Values: change in volume per atom and distance to the site's neighbours of 13 point defects in crystals that contain hafnium, obtained from MACE-MPA-0 calculations run in MACE.

| crystal | crystal structure | defect | change in volume (%) | mean distance to neighbours (Å) |
|---|---|---|---|---|
| Hf3TaNb2N6 | P3m1 | V-doped, cell of 48 atoms | -0.8 | 2.2109 |
| Hf5Ge3 | P6_3/mcm | 16.7% Al | 0.9 | 2.9294 |
| ZrHfNbN3 | Imm2 | 20% Ta | 0.0 | 2.2184 |
| Sr2Hf3O8 | C2/m | Se-doped, cell of 26 atoms | 4.1 | 2.6585 |
| HfSi3O8 | C2/m | 12.5% N | 2.0 | 1.7866 |
| HfTiSi2 | P2_1/m | Nb-doped, cell of 32 atoms | -0.7 | 2.6853 |
| CaHfNi10 | P6/mmm | 3.33% Cd | 2.1 | 2.5768 |
| ZrHfO4 | Pc | Cu-doped, cell of 24 atoms | -1.4 | 2.1780 |
| HfSi2 | Cmcm | 10% Zr | 0.3 | 2.7838 |
| Hf2SN2 | P6_3/mmc | Si-doped, cell of 30 atoms | 2.5 | 2.4986 |
| HfTi3N2 | Amm2 | C-doped, cell of 24 atoms | 0.7 | 2.1357 |
| HfTiSi3Ge | C2 | 25% Sb | 1.7 | 2.8213 |
| HfMoC2 | P-3m1 | Zr-doped, cell of 36 atoms | 0.2 | 2.3491 |

At the extremes of distance to the site's neighbours stand Hf5Ge3 with 16.7% Al with 2.9294 Å and HfSi3O8 with 12.5% N with 1.7866 Å. The distance to the site's neighbours does not follow the change in volume per atom in any clear way here.